### Computed transverse speed of sound, maximum zone-centre phonon frequency without LO shift, formation energy and elastic constant C12 for crystals that contain antimony

For 9 crystals that contain antimony I have computed the transverse speed of sound, maximum zone-centre phonon frequency without LO shift, formation energy and elastic constant C12 with r2SCAN, using the unnamed plane-wave code. The results are collected in the table below.

```
crystal          structure  transverse speed of sound (km/s)  max. phonon at Γ, no LO shift (cm⁻¹)  formation energy (eV/atom)  C12 (GPa)
Na6BiSb              P-6m2                             2.017                                   199                     -0.5378         14
GaSb           zinc blende                             2.510                                   223                     -0.2347         37
ZnGeSb2              I-42d                             2.399                                   227                     -0.0518         38
Ga2SbAs              P-4m2                             2.707                                   245                     -0.3094         20
Ga3SbAs2             I-4m2                             2.794                                   254                     -0.3511         21
In3SbP2              I-4m2                             2.377                                   304                     -0.2706         26
AlSb           zinc blende                             2.784                                   314                     -0.2702         41
NaSbO3    cubic perovskite                             4.727                                   775                     -1.6588         66
K2TaSbO6             Fm-3m                             4.572                                   887                     -2.3427         79
```

A higher maximum zone-centre phonon frequency without LO shift goes, in most cases, with a higher elastic constant C12. Consider Ga2SbAs and GaSb. The maximum zone-centre phonon frequency without LO shift is 245 cm⁻¹ for Ga2SbAs and 223 cm⁻¹ for GaSb, so Ga2SbAs has the higher maximum zone-centre phonon frequency without LO shift. Its elastic constant C12, however, is lower: 20 GPa, as against 37 GPa. A further exception concerns Ga3SbAs2 and ZnGeSb2: Ga3SbAs2 has the higher maximum zone-centre phonon frequency without LO shift (254 cm⁻¹ against 227 cm⁻¹), yet its elastic constant C12 of 21 GPa is lower than the 38 GPa of ZnGeSb2. The elastic constant C12 ranges from 14 GPa for Na6BiSb to 79 GPa for K2TaSbO6.